Here we look at 6 crystals of space group I-4. Their minimum direct gaps, given in the table, come from calculations with WC carried out in SIESTA. Before these calculations, the structures were relaxed with PBEsol, a different method. Only the mean atomic mass does not stem from the calculations, since the formula already determines it.

\begin{tabular}{lrr}
\hline
crystal & minimum direct gap (eV) & mean atomic mass (u) \\
\hline
GaPO4 & 5.100 & 27 \\
Zr2HfGeO8 & 4.248 & 47 \\
Zr2HfSiO8 & 4.165 & 43 \\
Zr2HfTiO8 & 3.469 & 45 \\
RbLaAu4O8 & 1.572 & 81 \\
Ga2CdGeN4 & 0.951 & 48 \\
\hline
\end{tabular}

The minimum direct gap and the mean atomic mass tend to move in opposite directions: where the minimum direct gap is larger, the mean atomic mass is usually lower. Zr2HfGeO8 and Zr2HfSiO8 go against this tendency. Zr2HfGeO8 has the larger minimum direct gap (4.248 eV against 4.165 eV), yet its mean atomic mass is higher: 47 u against 43 u. Averaging the minimum direct gap over the 3 crystals that contain zirconium gives 3.961 eV, compared with 2.541 eV for the rest. Calculations of this kind do not show whether all of these crystals can actually be made, and some of them exist only on paper.